Calculated c-axis phonon-limited resistivity at 300 K, lattice parameter c and density for crystals of space group P-62m that contain ruthenium

Each of the 6 crystals of space group P-62m that contain ruthenium in this table has its c-axis phonon-limited resistivity at 300 K, lattice parameter c and density given, calculated with PBEsol in the unnamed code.

| crystal | c-axis phonon-limited resistivity at 300 K (μΩ cm) | c (Å) | density (g/cm³) |
|---|---|---|---|
| PtRu2 | 19 | 4.33 | 15.841 |
| AlRu5 | 57 | 4.30 | 10.959 |
| ScRuGe | 24 | 3.44 | 7.668 |
| NiRu2 | 19 | 4.14 | 11.592 |
| CoRu2 | 18 | 4.13 | 11.752 |
| Sc3Al3Ga2Ru | 24 | 4.12 | 4.873 |

The c-axis phonon-limited resistivity at 300 K ranges from 18 μΩ cm for CoRu2 up to 57 μΩ cm for AlRu5. Crystals with a higher density mostly have a lower c-axis phonon-limited resistivity at 300 K. Sc3Al3Ga2Ru and AlRu5 are one counterexample. The density of AlRu5 (10.959 g/cm³) is higher than that of Sc3Al3Ga2Ru (4.873 g/cm³), but the c-axis phonon-limited resistivity at 300 K of AlRu5 (57 μΩ cm) is higher than that of Sc3Al3Ga2Ru (24 μΩ cm).